Crystals of space group C2 that contain nitrogen: mean nearest-neighbour distance, density and formation energy

Here are 8 crystals of space group C2 that contain nitrogen, each with its mean nearest-neighbour distance, density and formation energy. The numbers come from calculations with PET-OMat-S, run in UPET.

```
crystal,mean nearest-neighbour distance (Å),density (g/cm³),formation energy (eV/atom)
ScAlIn2N4,2.186,6.4,-0.54
HfTiN2,2.174,9.8,-1.79
Mg3Zn3In4N8,2.063,5.4,-0.04
Mg3Zn3Ga4N8,1.997,5.0,-0.29
Mg3Zn3Al4N8,1.955,3.9,-0.74
Si3Pb3N8,1.830,7.2,0.10
Si3Ge3N8,1.773,4.6,-0.55
Al3B5N8,1.538,2.9,-1.07
```

As a rule, the mean nearest-neighbour distance is larger where the density is higher. Si3Pb3N8 and Mg3Zn3In4N8 go against this tendency. Si3Pb3N8 has the higher density, 7.2 g/cm³ against 5.4 g/cm³. Yet its mean nearest-neighbour distance is smaller, 1.830 Å against 2.063 Å. Of all the crystals here, HfTiN2 has the highest density, at 9.8 g/cm³. Al3B5N8 has the lowest, at 2.9 g/cm³. The series Mg3Zn3Al4N8 3.9 g/cm³, Mg3Zn3Ga4N8 5.0 g/cm³, Mg3Zn3In4N8 5.4 g/cm³ swaps one element for the next one down its group. Each swap raises the density. On average, the density is 4.4 g/cm³ for the 3 crystals that contain aluminium. For the rest, it is 6.4 g/cm³.